This table covers 6 crystals of space group R32 that contain nitrogen. Listed are lattice parameter c and volume per atom, calculated at the LAK level with VASP.

\begin{tabular}{lrr}
\hline
crystal & c (Å) & volume per atom (Å³) \\
\hline
Ta3CN2 & 8.702 & 11.28 \\
Ta3C2N & 8.671 & 11.52 \\
Ta2VN3 & 8.500 & 10.37 \\
VW2N3 & 8.441 & 9.83 \\
VMo2N3 & 8.399 & 9.86 \\
TaV2N3 & 8.253 & 9.60 \\
\hline
\end{tabular}

Volume per atom is largest for Ta3C2N (11.52 Å³) and smallest for TaV2N3 (9.60 Å³). In most pairs of crystals, the one with the larger lattice parameter c also has the larger volume per atom. Compare Ta3CN2 and Ta3C2N: Ta3CN2 has the larger lattice parameter c (8.702 Å, 8.671 Å), yet its volume per atom of 11.28 Å³ is smaller than that of Ta3C2N, 11.52 Å³.